# Results for films with (100) faces that contain arsenic: minimum direct gap, ionisation energy and surface energy

This table collects calculated minimum direct gap, ionisation energy and surface energy for 7 films with (100) faces that contain arsenic, obtained with r2SCAN in the unnamed code.

```
crystal          crystal structure   film  minimum direct gap (eV)  ionisation energy (eV)  surface energy (J/m²)
Y4ScAs5(100)                  I4/m  9.0 Å                     0.59                     4.1                  1.020
BAsO4(100)                     I-4  4.6 Å                     3.44                     6.8                  1.663
GaIn4As5(100)                 Imm2  8.6 Å                     1.24                     5.2                  0.575
AlInBAs3(100)                 Imm2  3.8 Å                     0.86                     4.7                  0.522
Ga5Sb3As2(100)                Imm2  8.4 Å                     1.04                     4.9                  0.583
Al5As2P3(100)                 Imm2  7.9 Å                     1.76                     5.9                  0.949
Ga2AgAsSe2(100)              I-4m2  4.0 Å                     0.37                     4.5                  0.405
```

As a tendency, the ionisation energy grows with the minimum direct gap across these crystals. Compare Y4ScAs5(100) and Ga2AgAsSe2(100): the minimum direct gap is 0.59 eV for Y4ScAs5(100) and 0.37 eV for Ga2AgAsSe2(100), yet the ionisation energy of Y4ScAs5(100), 4.1 eV, is lower than that of Ga2AgAsSe2(100), 4.5 eV. The highest ionisation energy in the table belongs to BAsO4(100) (6.8 eV), the lowest to Y4ScAs5(100) (4.1 eV).